For 8 crystals that contain gallium, the band gaps given here were obtained from PW91 calculations carried out with FLEUR. The crystal structures used here had been relaxed beforehand with PBE. Unlike the other columns, the mean atomic mass is derived from the formula rather than calculated.

<table>
<tr><th>crystal</th><th>structure</th><th>mean atomic mass (u)</th><th>band gap (eV)</th></tr>
<tr><td>LaYGa2O6</td><td>R32</td><td>46</td><td>3.494</td></tr>
<tr><td>GaAl3N4</td><td>P-43m</td><td>26</td><td>3.324</td></tr>
<tr><td>YGa2B3N6</td><td>P3m1</td><td>29</td><td>0.896</td></tr>
<tr><td>Ga2MoO6</td><td>P4_2/mnm</td><td>37</td><td>0.614</td></tr>
<tr><td>GaAuTe2</td><td>R-3m</td><td>130</td><td>0.000</td></tr>
<tr><td>Ga2SbAs</td><td>R3m</td><td>84</td><td>0.000</td></tr>
<tr><td>AlGa3Bi2P2</td><td>Amm2</td><td>90</td><td>0.000</td></tr>
<tr><td>GaAg6Bi</td><td>Pmm2</td><td>116</td><td>0.000</td></tr>
</table>

The band gap and the mean atomic mass tend to move in opposite directions: where the band gap is larger, the mean atomic mass is mostly lower. The tendency does not hold for every pair. LaYGa2O6 has the larger band gap (3.494 eV against 0.896 eV for YGa2B3N6), yet its mean atomic mass of 46 u is higher than that of YGa2B3N6, at 29 u.